### Table of change in volume per atom, distance to the site's neighbours and maximum atomic spin moment for rhenium-doped crystals

Using the unnamed code with r2SCAN, we calculated the change in volume per atom, distance to the site's neighbours and maximum atomic spin moment of 6 rhenium-doped crystals. The table summarises these values.

```
crystal	crystal structure	defect	change in volume (%)	mean distance to neighbours (Å)	max. spin moment of an atom (μB)
AuSn	NiAs type	Re-doped, cell of 32 atoms	-1.166	2.775	2.65
MnCo2Ge	Heusler	Re-doped, cell of 32 atoms	1.559	2.472	3.33
SiGe	zinc blende	Re-doped, cell of 54 atoms	0.302	2.415	0.66
Ta3N5	Cmcm	Re-doped, cell of 48 atoms	-0.265	2.072	0.88
HfO2	P4_2/nmc	Re-doped, cell of 48 atoms	-0.909	1.990	0.58
IrO2	P4_2/mnm	Re-doped, cell of 24 atoms	0.634	1.947	0.75
```

Re-doped AuSn has the largest distance to the site's neighbours of the table, 2.775 Å. At the other end is Re-doped IrO2, with 1.947 Å. There is a general tendency for the maximum atomic spin moment to be larger in crystals whose distance to the site's neighbours is larger. An exception appears with Re-doped AuSn and Re-doped MnCo2Ge. The maximum atomic spin moment of Re-doped AuSn is smaller (2.65 μB, against 3.33 μB for Re-doped MnCo2Ge), even though Re-doped AuSn has the larger distance to the site's neighbours (2.775 Å, against 2.472 Å).